Transverse speed of sound, mean nearest-neighbour distance and longitudinal speed of sound of crystals that contain titanium

16 crystals that contain titanium. Columns: transverse speed of sound, mean nearest-neighbour distance and longitudinal speed of sound. Values calculated with MACE-MPA-0, run in MACE. The mean atomic mass needs no calculation and is given from the formula.

| crystal | structure | transverse speed of sound (km/s) | mean atomic mass (u) | mean nearest-neighbour distance (Å) | longitudinal speed of sound (km/s) |
|---|---|---|---|---|---|
| Ti2MnB6 | R-3m | 6.73 | 24 | 1.92 | 10.4 |
| TiCrC2 | R-3m | 5.39 | 31 | 2.06 | 9.3 |
| TiO2 | Pbca | 4.35 | 27 | 1.88 | 8.4 |
| Ti3Al8Mo | Amm2 | 4.11 | 38 | 2.70 | 7.4 |
| La2ScTiO6 | P4/mmm | 3.79 | 47 | 2.15 | 7.0 |
| KTi2AlO6 | Amm2 | 3.67 | 26 | 1.88 | 6.9 |
| BaTiSO2 | P4/mmm | 3.50 | 50 | 2.30 | 6.2 |
| TiTaSi | Pnma | 3.28 | 86 | 2.58 | 5.9 |
| TiCoSi2Ge2 | R3m | 3.21 | 51 | 2.40 | 5.9 |
| Hf2Ti2TaN5 | Imm2 | 3.20 | 70 | 2.19 | 6.2 |
| TiTa2NbO8 | P-1 | 3.19 | 53 | 2.02 | 6.5 |
| TiNi3Si3Ge | Pm | 2.87 | 48 | 2.37 | 5.9 |
| Ti2AlCo | P4/mmm | 2.85 | 45 | 2.68 | 6.1 |
| TiTaSi2 | Pmm2 | 2.45 | 71 | 2.60 | 4.8 |
| Ti2CuPd | Pmm2 | 2.08 | 66 | 2.71 | 4.9 |
| Ti2TaAlW4 | P4/mmm | 1.83 | 130 | 2.75 | 4.3 |

Ti2MnB6 has the highest longitudinal speed of sound in the table, 10.4 km/s. Ti2TaAlW4 has the lowest, 4.3 km/s. Crystals with a higher transverse speed of sound mostly have a higher longitudinal speed of sound as well. Exception: TiTaSi has the higher transverse speed of sound (3.28 km/s vs 3.19 km/s for TiTa2NbO8), but its longitudinal speed of sound is lower (5.9 km/s vs 6.5 km/s). 5 crystals contain tantalum. Their mean longitudinal speed of sound is 5.5 km/s, against 7.1 km/s for the rest. The results do not establish that all these crystals can be prepared. Several may exist only on paper.